**How crystals of space group R-3m differ in density and mean nearest-neighbour distance**

Here are 11 crystals of space group R-3m, with their density and mean nearest-neighbour distance as calculated with rev-vdW-DF2 using CP2K. Of all the numbers in the table, only the mean atomic mass is fixed by the formula instead of calculated.

```
crystal    mean atomic mass (u)  density (g/cm³)  mean nearest-neighbour distance (Å)
RbTe2Se6                  90.50              4.2                                2.756
K4ZnAs2                   53.09              2.4                                2.926
NaInH4                    23.64              3.4                                2.060
Li4NCl                    12.87              1.7                                2.097
TaMo                     138.45             13.8                                2.765
GeSnSe2                   87.32              5.6                                2.919
LaTaP2Cl2                 75.45              5.4                                2.600
Sr2BrN                    67.29              4.5                                2.798
Zr2Ti2CN3                 41.53              6.3                                2.206
Pb4Te3Se                 161.32              7.8                                3.231
MgZnO2                    30.42              5.1                                2.137
```

Pb4Te3Se tops the list for mean nearest-neighbour distance with 3.231 Å, while NaInH4 comes last with 2.060 Å. As a rule, mean atomic mass and mean nearest-neighbour distance rise together in this table. RbTe2Se6 and K4ZnAs2 go against this tendency. RbTe2Se6 has the higher mean atomic mass (90.50 u against 53.09 u), yet its mean nearest-neighbour distance is smaller than that of K4ZnAs2: 2.756 Å compared with 2.926 Å. TaMo and GeSnSe2 break the pattern too: TaMo has the higher mean atomic mass of the two (138.45 u against 87.32 u), yet its mean nearest-neighbour distance of 2.765 Å is smaller than the 2.919 Å of GeSnSe2.